Computed maximum atomic spin moment and maximum gap near the Fermi level for point defects in crystals that contain aluminium

Here we summarize optB88-vdW calculations in SIESTA 5.4.2 of the maximum atomic spin moment and maximum gap near the Fermi level for 8 point defects in crystals that contain aluminium. The structures used here come from an earlier relaxation with PBEsol.

```
crystal    crystal structure                                                                                       defect  max. spin moment of an atom (μB)  max. gap near the Fermi level (eV)
Al2In2PN3                 Pm  In vacancy (next to 2 N and 2 P), −2.4% biaxial strain in the (001) plane, cell of 31 atoms                             0.472                               0.557
YAl5N6                  P3m1                                                                   Pb-doped, cell of 36 atoms                             0.213                               0.791
AlGaTe2                    –                                    Ga-on-Te antisite (next to 3 Ga), sheet, cell of 36 atoms                             0.212                               0.866
AlInO3                   R32                                                                   Pb-doped, cell of 40 atoms                             0.213                               1.234
AlIn3O6                   R3                                                   In vacancy (site 1 of 3), cell of 39 atoms                             0.420                               1.762
ScAlIn2O6                 R3                                                   In vacancy (site 2 of 2), cell of 39 atoms                             0.452                               2.604
AlN                        –                                                           N vacancy, sheet, cell of 31 atoms                             0.280                               2.781
AlGaO3                   R3c                                                                 Ga vacancy, cell of 39 atoms                             0.433                               3.721
```

Sorting the crystals by maximum atomic spin moment does not put them in any recognizable order of maximum gap near the Fermi level. The maximum atomic spin moment spans from 0.212 μB for the Ga-on-Te antisite in AlGaTe2 to 0.472 μB for the In vacancy in Al2In2PN3.